For 11 crystals that contain arsenic, the density, transverse speed of sound and estimated Vickers hardness were calculated at the PBE level in the unnamed code. The results are tabulated below. Volumes from PBE tended to be a little too large, so the densities came out slightly low.

| crystal | density (g/cm³) | transverse speed of sound (km/s) | estimated Vickers hardness (GPa) |
|---|---|---|---|
| AlGa2AsP2 (P3m1) | 3.86 | 3.465 | 7.0 |
| Al2AsP (P-4m2) | 3.00 | 3.801 | 6.5 |
| Ga4SbAsP2 (R3m) | 4.70 | 2.808 | 5.6 |
| Al2In2AsP3 (Cmm2) | 3.89 | 3.060 | 5.5 |
| Al4In2As5P (Cm) | 4.14 | 2.931 | 5.4 |
| Al2GaIn3As3P3 (P31m) | 4.36 | 2.764 | 5.0 |
| Al3In3SbAs3P2 (P31m) | 4.38 | 2.661 | 4.7 |
| Al3In3Sb2AsP3 (Pmm2) | 4.33 | 2.638 | 4.6 |
| Al3In3Sb2As3P (P31m) | 4.58 | 2.498 | 4.3 |
| In3AsP2 (P3m1) | 4.85 | 2.410 | 4.3 |
| In2SbAs (R3m) | 5.36 | 1.984 | 3.2 |

In most cases, the crystals with the higher density showed the lower transverse speed of sound. The trend did not hold for Ga4SbAsP2 compared with Al3In3Sb2AsP3. Although Ga4SbAsP2 had the higher density (4.70 g/cm³ versus 4.33 g/cm³), its transverse speed of sound (2.808 km/s) was higher than that of Al3In3Sb2AsP3 (2.638 km/s). A mean density of 4.07 g/cm³ was found for the 8 crystals that contain aluminium, compared with 4.97 g/cm³ for the remainder.